Calculated longitudinal speed of sound and formation energy of crystals of space group P3m1

The longitudinal speed of sound and formation energy of 11 crystals of space group P3m1 were calculated with SevenNet-l3i5 by means of SevenNet. The values are reported in the table below.

```
crystal      longitudinal speed of sound (km/s)  formation energy (eV/atom)
Cd4TeSe3                                   3.25                       -0.57
ZrHfSiN3                                   6.44                       -1.09
InCoAu2                                    3.22                        0.26
AlBBiAs                                    3.85                        0.27
MgZnO2                                     6.57                       -2.04
GaCuSO                                     4.38                       -0.70
Sr4Li4AlSn3                                3.51                       -0.43
Cu2AgAuSn4                                 3.18                       -0.05
CrW7N8                                     5.04                       -0.30
AuPdSnSb                                   3.26                       -0.31
Mg2SeS                                     5.26                       -1.33
```

A tendency is seen for the formation energy to decrease as the longitudinal speed of sound increases: crystals with a higher longitudinal speed of sound mostly show a lower formation energy. An exception is provided by AlBBiAs and Cd4TeSe3. The longitudinal speed of sound is higher for AlBBiAs, at 3.85 km/s compared with 3.25 km/s, yet the formation energy of AlBBiAs is higher, at 0.27 eV/atom compared with -0.57 eV/atom. When the 3 crystals that contain gold are taken separately, their longitudinal speeds of sound average 3.22 km/s. The other crystals average 4.79 km/s. At one end of the range lies MgZnO2, with a longitudinal speed of sound of 6.57 km/s, and at the other end lies Cu2AgAuSn4, with a longitudinal speed of sound of 3.18 km/s. Some of these crystals exist only on paper, and calculations of this kind do not show which of them can be made.